# The electron affinity and ionisation energy of films with (001) faces

The 11 films with (001) faces in the table below were calculated with PBE in SIESTA 5.4.2, and for each we give the electron affinity and ionisation energy.

| crystal | crystal structure | film | electron affinity (eV) | ionisation energy (eV) |
|---|---|---|---|---|
| LaInO3(001) | Pnma | 5.8 Å | 2.25 | 4.689 |
| Si3Ge(001) | Cmcm | 3.9 Å, H-capped | 2.89 | 5.083 |
| SiO2(001) | rutile | 4.0 Å | 5.23 | 7.013 |
| Ge(001) | P4_32_12 | 5.4 Å, H-capped | 3.29 | 5.178 |
| Ta3In3Se4O8(001) | – | 8 Å, Se at the surface | 5.57 | 5.962 |
| TiO2(001) | P2_1/c | 10.0 Å | 4.69 | 7.388 |
| Ba2SnO4(001) | I4/mmm | 6.6 Å | 0.71 | 3.140 |
| SrMgO2(001) | Pnma | 17.1 Å | 2.46 | 5.221 |
| ScN(001) | rock salt | 9.0 Å | 3.18 | 3.248 |
| Al2O3(001) | C2/m | 22.0 Å | 3.80 | 6.612 |
| PdTe2(001) | Pa-3 | 6.7 Å | 4.74 | 4.874 |

The electron affinity ranges from 0.71 eV for Ba2SnO4(001) to 5.57 eV for Ta3In3Se4O8(001). The ionisation energy and the electron affinity largely go together in this set: a higher ionisation energy usually comes with a larger electron affinity. TiO2(001) and Ta3In3Se4O8(001) run against this pattern. TiO2(001) has the higher ionisation energy (7.388 eV vs. 5.962 eV), and still its electron affinity, 4.69 eV, is smaller than the 5.57 eV found for Ta3In3Se4O8(001). A second exception is SrMgO2(001), which has a higher ionisation energy than PdTe2(001) (5.221 eV against 4.874 eV), yet its electron affinity is smaller than that of PdTe2(001) (2.46 eV against 4.74 eV).